Densities of states near the Fermi level for a set of crystals of space group P-3m1

The entries in the table are the densities of states near the Fermi level of 9 crystals of space group P-3m1, computed with vdW-DF-C09 in SIESTA 5.4.2. Before these calculations, the structures were relaxed with a different method, PBEsol. The column with the mean atomic mass is taken from the formula of each crystal rather than computed.

| crystal | mean atomic mass (u) | DOS within 0.2 eV of the Fermi level (states/eV per atom) |
|---|---|---|
| Si3C | 24 | 0.2 |
| Zr2HfN3 | 67 | 0.3 |
| Co3Ni2Ir | 81 | 1.4 |
| In2AuSb3 | 132 | 0.5 |
| GaIn2Sb3 | 111 | 0.6 |
| ZrCu2P2 | 56 | 0.1 |
| AlIn2Sb3 | 104 | 0.6 |
| In2BSb3 | 101 | 0.4 |
| Hf4Al2CN | 99 | 0.3 |

- The density of states near the Fermi level and the mean atomic mass go roughly hand in hand: a higher density of states near the Fermi level usually comes with a higher mean atomic mass.
- Co3Ni2Ir and In2AuSb3 show that the rule can fail. The density of states near the Fermi level is higher for Co3Ni2Ir (1.4 states/eV per atom) than for In2AuSb3 (0.5 states/eV per atom), whereas the mean atomic mass is lower for Co3Ni2Ir (81 u) than for In2AuSb3 (132 u).
- The density of states near the Fermi level ranges from 0.1 states/eV per atom for ZrCu2P2 to 1.4 states/eV per atom for Co3Ni2Ir.